## Computed density and lattice parameter b of crystals of space group Pm that contain arsenic

What you see in the table are the density and lattice parameter b of 7 crystals of space group Pm that contain arsenic, calculated with LDA using VASP. Unlike the other columns, the mean atomic mass is fixed by the formula alone.

```
crystal	density (g/cm³)	mean atomic mass (u)	b (Å)
Al2In2As3N	5.254	65.3	3.8014
YAlGa2As4	4.676	69.4	4.0492
Ga2In2SbAs3	5.696	89.5	4.1698
Al2In2SbAs3	4.990	78.8	4.1874
GaIn5As6	5.697	91.1	4.2165
GaIn7As8	5.702	92.1	4.2327
AlGaIn2Sb3As	5.420	95.8	4.3572
```

As a rough pattern, crystals with a larger lattice parameter b also tend to have a higher mean atomic mass, though not every pair follows it. One pair that breaks the pattern is Al2In2SbAs3 and Ga2In2SbAs3. The lattice parameter b of Al2In2SbAs3 is 4.1874 Å and that of Ga2In2SbAs3 is 4.1698 Å, yet the mean atomic mass of Al2In2SbAs3, 78.8 u, is lower than the 89.5 u of Ga2In2SbAs3. The lattice parameter b spans from 3.8014 Å for Al2In2As3N up to 4.3572 Å for AlGaIn2Sb3As.